Calculated values of the volume per atom and Young's modulus are reported for 9 crystals of three elements. All calculations were performed with MACE 0.3.16 at the MACE-MPA-0 level.

| crystal | volume per atom (Å³) | Young's modulus (GPa) |
|---|---|---|
| HfTa3C4 (C2/m) | 11.43 | 563.8 |
| Ru2SiGe (Pmn2_1) | 14.39 | 272.9 |
| Mg4MnO5 (I4/mmm) | 10.11 | 225.0 |
| Hf3MoN2 (Amm2) | 14.67 | 178.7 |
| Co3Ni2Si10 (R-3m) | 13.14 | 172.5 |
| Ta3Nb3Sn2 (R32) | 18.70 | 168.8 |
| Li2TmIn (Heusler) | 19.71 | 77.3 |
| MgPb3S4 (Pm-3m) | 25.46 | 65.9 |
| In3Cu3Sb2 (Pmm2) | 22.93 | 34.0 |

In most cases, the Young's modulus is lower where the volume per atom is larger. One counterexample is found in HfTa3C4, whose volume per atom is larger than that of Mg4MnO5 (11.43 Å³ against 10.11 Å³) while its Young's modulus is higher (563.8 GPa against 225.0 GPa).